### Minimum direct gaps of crystals of space group R3m, calculated values

Below are 8 crystals of space group R3m with their minimum direct gaps. The values were calculated with B3LYP, using the unnamed plane-wave code. These values rest on structures relaxed with r2SCAN. For completeness: the mean atomic mass is derived from the formula alone. These results say nothing about whether every crystal here can be made, and some exist only on paper.

```
crystal      mean atomic mass (u)  minimum direct gap (eV)
Al3In2AsP4                     51                    2.774
B7Sb2As2P3                     40                    2.595
Ga7Sb2As2P3                    70                    0.514
Ga2In2As3P                     78                    0.836
Al3Ga2AsP4                     42                    2.856
Al7Sb2As2P3                    48                    1.730
Al3B2AsP4                      30                    1.979
Cd2Hg2Te3Se                   136                    0.439
```

The minimum direct gap ranges from 0.439 eV for Cd2Hg2Te3Se to 2.856 eV for Al3Ga2AsP4. There is a tendency for the mean atomic mass to be lower in crystals whose minimum direct gap is larger. Not every pair follows the tendency. Al3In2AsP4 has a larger minimum direct gap than Al3B2AsP4 (2.774 eV against 1.979 eV), yet its mean atomic mass of 51 u is higher than the 30 u of Al3B2AsP4.